**Crystals that contain indium: calculated band gap and density**

Listed here are 8 crystals that contain indium together with their band gap and density, as calculated in the unnamed code at the PBE+D3(BJ) level. Unlike the other columns, the mean atomic mass is fixed by the formula and was not calculated.

| crystal | structure | mean atomic mass (u) | band gap (eV) | density (g/cm³) |
|---|---|---|---|---|
| InB7N8 | P-6m2 | 18.9 | 0.00 | 2.880 |
| InB5N6 | P-6m2 | 21.1 | 0.00 | 3.062 |
| In2CdSnO4 | P-3m1 | 65.6 | 0.00 | 6.334 |
| NbInSe2S2 | Pm | 71.6 | 0.00 | 5.186 |
| ScInTe3 | Cm | 108.5 | 0.00 | 6.043 |
| GaInTe2 | P-6m2 | 109.9 | 0.15 | 5.598 |
| InBiTe2S | Cm | 122.2 | 0.25 | 6.971 |
| InBi | P4/nmm | 161.9 | 0.00 | 9.122 |

On the whole, the mean atomic mass tends to be higher where the density is higher. Compare In2CdSnO4 and GaInTe2: the density is higher for In2CdSnO4 (6.334 g/cm³ as opposed to 5.598 g/cm³), yet the mean atomic mass of In2CdSnO4 is lower, at 65.6 u against 109.9 u. Density is mean atomic mass over volume per atom. For GaInTe2 the volume per atom is 32.61 Å³ and for In2CdSnO4 it is 17.20 Å³, and this difference outweighs the heavier atoms of GaInTe2, which is why GaInTe2 is the less dense of the pair. The highest density here belongs to InBi (9.122 g/cm³), and the lowest to InB7N8 (2.880 g/cm³).